Density of states near the Fermi level and work function for a set of films with (111) faces

For each of 8 films with (111) faces, the table lists the density of states near the Fermi level and work function. These are computed values, obtained with RPBE as implemented in GPAW 26.7.0. We took the crystal structures from an earlier relaxation with PBEsol.

| crystal | crystal structure | film | DOS within 0.2 eV of the Fermi level (states/eV per atom) | work function (eV) |
|---|---|---|---|---|
| Ru(111) | fcc | 8.7 Å | 1.64 | 4.753 |
| Ni2CuSi3(111) | – | 12 Å, Cu at the surface | 0.32 | 4.006 |
| TaCo3(111) | Cu3Au type | 10.4 Å | 1.32 | 4.773 |
| Fe(111) | bcc | 4.0 Å | 1.15 | 3.768 |
| Al2Pt(111) | antifluorite | 6.8 Å | 0.46 | 3.991 |
| AlCo3(111) | Cu3Au type | 4.1 Å | 1.08 | 4.201 |
| NiSi2(111) | – | 12 Å, Si at the surface | 0.30 | 4.494 |
| CoSi2(111) | fluorite | 18.4 Å | 0.48 | 5.006 |

For this set of crystals, the density of states near the Fermi level and the work function appear to vary independently of each other. The 3 crystals that contain cobalt have a mean work function of 4.660 eV. For the others, the mean is 4.202 eV. The work function ranges from 3.768 eV for Fe(111) to 5.006 eV for CoSi2(111).